# Point defects in crystals that contain oxygen: maximum gap near the Fermi level and maximum atomic spin moment

For 15 point defects in crystals that contain oxygen, the maximum gap near the Fermi level and maximum atomic spin moment were calculated with HSE06 using VASP, and the results are collected in the following table. Before these calculations, the structures had been relaxed with r2SCAN.

| crystal | crystal structure | defect | max. gap near the Fermi level (eV) | max. spin moment of an atom (μB) |
|---|---|---|---|---|
| SrRu2O6 | P-31m | Cl-doped, cell of 27 atoms | 0.833 | 2.05 |
| PbTiO3 | P4mm | Ru-doped, cell of 40 atoms | 2.099 | 1.43 |
| RhBO3 | R-3c | Ru-doped, cell of 40 atoms | 2.441 | 0.86 |
| In2O3 | R-3c | Pd-doped, cell of 30 atoms | 1.926 | 0.73 |
| BaTiO3 | Amm2 | Ba vacancy, cell of 29 atoms | 2.508 | 0.61 |
| MgTiO3 | R-3 | 8.33% P | 1.817 | 0.38 |
| ZrO2 | P4_2/mnm | 12.5% F | 3.874 | 0.36 |
| GaInO3 | P6_3/mmc | As-doped, cell of 30 atoms | 0.758 | 0.35 |
| CdHClO | P6_3mc | P-doped, cell of 32 atoms | 2.169 | 0.33 |
| Sr4SnO6 | R-3c | Sb-doped, cell of 44 atoms | 3.231 | 0.28 |
| Al2O3 | Pbcn | Zn-doped, cell of 40 atoms | 6.069 | 0.26 |
| Ba2LaTaO6 | R-3 | Zr-doped, cell of 40 atoms | 4.617 | 0.15 |
| SnO2 | – | In-doped, sheet, cell of 36 atoms | 3.483 | 0.15 |
| MgAl2O4 | spinel | Zn-doped, cell of 56 atoms | 5.684 | 0.12 |
| LaYH6O6 | P-6 | Li interstitial, cell of 29 atoms | 3.843 | 0.05 |

As a rule, though not without exceptions, the crystals whose maximum atomic spin moment is larger are those whose maximum gap near the Fermi level is smaller. A case that does not fit is that of Ru-doped RhBO3 and As-doped GaInO3. The maximum atomic spin moment is 0.86 μB for Ru-doped RhBO3 and 0.35 μB for As-doped GaInO3, and the maximum gap near the Fermi level is 2.441 eV and 0.758 eV, so the crystal with the larger maximum atomic spin moment here has the larger maximum gap near the Fermi level. The maximum atomic spin moment ranges from 0.05 μB for the Li interstitial in LaYH6O6 to 2.05 μB for Cl-doped SrRu2O6.